# Crystals that contain tungsten, with calculated effective electron mass and minimum direct gap

Calculations with PBE in SIESTA 5.4.2 gave the effective electron mass and minimum direct gap of the 16 crystals that contain tungsten listed here.

| crystal | structure | electron mass (mₑ) | minimum direct gap (eV) |
|---|---|---|---|
| W3TeO12 | Amm2 | 0.52 | 1.05 |
| WSnO5 | Pm | 0.55 | 1.10 |
| W2TeO9 | Cmmm | 0.24 | 1.35 |
| ZrWN2O2 | Cm | 1.56 | 1.38 |
| WSnO5 | I4mm | 0.81 | 1.69 |
| SrLaTlWO6 | F-43m | 0.63 | 2.39 |
| RbSrLaWO6 | F-43m | 0.67 | 2.47 |
| HfWH2O6 | R-3 | 0.65 | 2.50 |
| CdHgW2O8 | P2 | 1.27 | 2.57 |
| ZnCdW2O8 | P2 | 1.64 | 2.91 |
| Sr2MgWO6 | I4/m | 1.23 | 2.95 |
| MgZnW2O8 | P2 | 1.67 | 3.05 |
| CaZnW2O8 | P2 | 2.92 | 3.20 |
| CaWO4 | I4_1/a | 3.04 | 3.96 |
| LiLaW2O8 | I-4 | 1.89 | 4.02 |
| CaWO4 | I4_1/amd | 1.14 | 4.25 |

The crystals with the larger minimum direct gap generally also had the larger effective electron mass. Not every crystal followed this tendency. HfWH2O6, with a minimum direct gap of 2.50 eV, had a larger minimum direct gap than ZrWN2O2 (1.38 eV), yet its effective electron mass of 0.65 mₑ was smaller than the 1.56 mₑ of ZrWN2O2.

The tendency did not hold for CaWO4 (I4_1/amd) and ZnCdW2O8 either. Of the two, CaWO4 (I4_1/amd) had the larger minimum direct gap (4.25 eV, against 2.91 eV for ZnCdW2O8), and yet the effective electron mass of CaWO4 (I4_1/amd), 1.14 mₑ, was smaller than the 1.64 mₑ of ZnCdW2O8. For the 3 crystals that contain calcium, the mean minimum direct gap came to 3.80 eV. The remaining crystals averaged 2.26 eV. Although the minimum direct gap of CaWO4 (I4_1/a) (3.96 eV) was close to that of LiLaW2O8 (4.02 eV), the effective electron mass differed markedly between them, 3.04 mₑ against 1.89 mₑ.